Calculated net spin moment per atom, density of states near the Fermi level and density of crystals that contain platinum

The table lists the net spin moment per atom, density of states near the Fermi level and density of 6 crystals that contain platinum, calculated with r2SCAN in the unnamed code.

```
crystal	structure	net moment per atom (μB)	DOS within 0.2 eV of the Fermi level (states/eV per atom)	density (g/cm³)
Fe2PtSi	F-43m	1.389	0.358	10.949
Fe5Co4Pt	P4/mmm	2.297	0.463	9.860
MnFe2Pt5	I4/mmm	1.579	0.571	16.255
Fe2NiPt5	I4/mmm	1.238	0.642	16.773
Fe5Ni4Pt	P4/mmm	1.769	0.654	9.988
VPt3	Cu3Au type	0.331	0.929	17.835
```

In most pairs of crystals, the one with the larger net spin moment per atom has the lower density. The trend fails for MnFe2Pt5 against Fe2PtSi. With the larger net spin moment per atom (1.579 μB against 1.389 μB), MnFe2Pt5 has the higher density (16.255 g/cm³ against 10.949 g/cm³). The density ranges from 9.860 g/cm³ for Fe5Co4Pt to 17.835 g/cm³ for VPt3.